Below are 13 crystals that contain oxygen with their density, minimum direct gap, formation energy and mean nearest-neighbour distance. All values are calculated, with LDA in SIESTA.

```
crystal     structure  density (g/cm³)  minimum direct gap (eV)  formation energy (eV/atom)  mean nearest-neighbour distance (Å)
TiIr2WO8         Cmm2             9.79                      0.7                     −2.2303                                 1.91
HfSnO4          P-4m2             9.08                      1.9                     −2.9002                                 2.04
YTaO4            P2/c             7.87                      4.3                     −3.7484                                 1.96
Hf2Zn2GeO8       C2/m             7.72                      2.8                     −2.6996                                 1.96
BaCdW2O8          I-4             7.49                      2.7                     −2.5722                                 1.91
BaZr2PbO6        Pmm2             7.28                      3.5                     −3.4201                                 2.17
CdSnO2         P2_1/m             6.62                      1.1                     −1.3022                                 2.12
MgSn3O4          P4mm             5.55                      1.1                     −1.8413                                 2.08
SiGeO4         I4_1md             5.35                      2.9                     −2.5989                                 1.78
NbBO4        I4_1/amd             5.35                      2.7                     −3.1558                                 1.55
Mg2CdWO6         Imm2             5.06                      1.8                     −2.3090                                 1.92
MgSnO3           P4mm             4.73                      1.4                     −2.0325                                 2.01
Al2O3             R-3             3.88                      6.1                     −3.3953                                 1.83
```

The minimum direct gap of Al2O3, 6.1 eV, is the largest in the table, and that of TiIr2WO8, 0.7 eV, is the smallest. In most pairs of crystals, the one with the larger minimum direct gap has the lower formation energy. The tendency does not hold for SiGeO4 and NbBO4. The minimum direct gap of SiGeO4 is larger (2.9 eV against 2.7 eV), but its formation energy (−2.5989 eV/atom) is higher than that of NbBO4 (−3.1558 eV/atom).

Calculations of this kind do not show whether all of these crystals can be made, and some of them exist only on paper.